# Calculated minimum direct gap, maximum zone-centre phonon frequency without LO shift and density for crystals of three elements

Take 8 crystals of three elements. Their minimum direct gap, maximum zone-centre phonon frequency without LO shift and density were worked out with WC in SIESTA, and that is what the table shows.

| crystal | structure | minimum direct gap (eV) | max. phonon at Γ, no LO shift (cm⁻¹) | density (g/cm³) |
|---|---|---|---|---|
| GeSnO4 | Cmmm | 0.32 | 760 | 6.361 |
| LuScO3 | I4/mcm | 0.77 | 923 | 6.827 |
| CuAsS2 | P3m1 | 0.83 | 358 | 4.645 |
| YInN2 | R3m | 0.88 | 554 | 5.681 |
| SiGeO4 | Cmmm | 2.52 | 869 | 5.196 |
| ScAlO3 | R-3c | 3.98 | 753 | 4.206 |
| KBaI3 | Pnma | 4.06 | 127 | 3.934 |
| Ca2SiO4 | I4/mmm | 5.10 | 756 | 3.852 |

If you sort by density, the minimum direct gaps tend to drop as you go, so a higher density mostly goes with a smaller minimum direct gap. Compare LuScO3 with GeSnO4. The density is higher for LuScO3 (6.827 g/cm³ against 6.361 g/cm³), but the minimum direct gap of LuScO3 is larger (0.77 eV against 0.32 eV). LuScO3 comes out with the highest density in the table, 6.827 g/cm³, while Ca2SiO4 has the lowest, 3.852 g/cm³.